Films with (100) faces: work function and density of states near the Fermi level

Below are 6 films with (100) faces. The columns give their work function and density of states near the Fermi level. These values come from BLYP calculations in SIESTA. The geometry of each crystal was first relaxed with PBEsol.

```
crystal,crystal structure,film,work function (eV),DOS within 0.2 eV of the Fermi level (states/eV per atom)
LiSc(100),P4/nmm,9.6 Å,1.96,1.3
Ti2Co(100),I4/mmm,11.8 Å,2.75,1.2
TiSi(100),Cmmm,14.5 Å,3.16,0.6
ZrTi4N5(100),C2/m,13.1 Å,3.22,0.4
AlGa(100),Cmmm,18.2 Å,3.62,0.4
Pd2SiGe(100),P2_1,14.8 Å,4.15,0.3
```

Of all crystals here, Pd2SiGe(100) has the largest work function. Its value is 4.15 eV. The smallest work function is that of LiSc(100), at 1.96 eV. The work function mostly falls as the density of states near the Fermi level grows. A few crystals may break this pattern.